Results for crystals of space group P-3m1 that contain mercury: formation energy, density and volume per atom

I ran PBEsol calculations in SIESTA for 9 crystals of space group P-3m1 that contain mercury, and the table gives the resulting formation energy, density and volume per atom. Unlike the other columns, the mean atomic mass came from the formula alone.

\begin{tabular}{lrrrr}
\hline
crystal & mean atomic mass (u) & formation energy (eV/atom) & density (g/cm³) & volume per atom (Å³) \\
\hline
Ca3Cd2Hg & 90.9 & -0.46 & 6.0 & 25.349 \\
Hg2SnS3 & 102.7 & -0.41 & 8.0 & 21.348 \\
Ca3CdHg2 & 105.6 & -0.56 & 7.1 & 24.689 \\
Hg2PbS3 & 117.4 & -0.42 & 8.8 & 22.037 \\
BaHg2P2 & 120.1 & -0.57 & 8.0 & 24.849 \\
ZrHfHg2Si2 & 121.2 & -0.37 & 11.0 & 18.221 \\
HgPb2SeS2 & 126.3 & -0.49 & 8.4 & 24.948 \\
Hg3Te2Se & 156.0 & -0.16 & 9.9 & 26.093 \\
CaHg2Bi2 & 171.8 & -0.35 & 9.8 & 29.147 \\
\hline
\end{tabular}

In terms of density, ZrHfHg2Si2 was at the top with 11.0 g/cm³ and Ca3Cd2Hg at the bottom with 6.0 g/cm³. There was a general tendency for a higher mean atomic mass to go with a higher density. This did not hold for CaHg2Bi2 compared with ZrHfHg2Si2. With a higher mean atomic mass of 171.8 u against 121.2 u, CaHg2Bi2 still had a lower density, 9.8 g/cm³ against 11.0 g/cm³. Even with heavier atoms, CaHg2Bi2 ended up less dense than ZrHfHg2Si2, because its volume per atom of 29.147 Å³ was larger than the 18.221 Å³ of ZrHfHg2Si2. Density follows directly from mean atomic mass divided by volume per atom.